The table below lists the density of states near the Fermi level and mean nearest-neighbour distance of 11 sheets that contain titanium, calculated with PBE in CP2K.

```
crystal     DOS within 0.2 eV of the Fermi level (states/eV per atom)  mean nearest-neighbour distance (Å)
TiSnTe4                                                         0.449                                2.830
TiTe2                                                           0.467                                2.785
TiWTe4                                                          0.815                                2.766
HfTiTe2Se2                                                      0.254                                2.676
TiSnSe4                                                         0.235                                2.621
TiSnSe3S                                                        0.201                                2.546
Ti2TeSe2S                                                       0.300                                2.529
TiSnS4                                                          0.138                                2.490
TiMo2Se3S3                                                      0.440                                2.461
TiReSeS3                                                        0.309                                2.409
TiClO                                                           0.554                                2.154
```

Across these crystals, the mean nearest-neighbour distance gave no useful indication of the density of states near the Fermi level. TiSnTe4 came out with the largest mean nearest-neighbour distance, 2.830 Å. At the other end, TiClO gave 2.154 Å.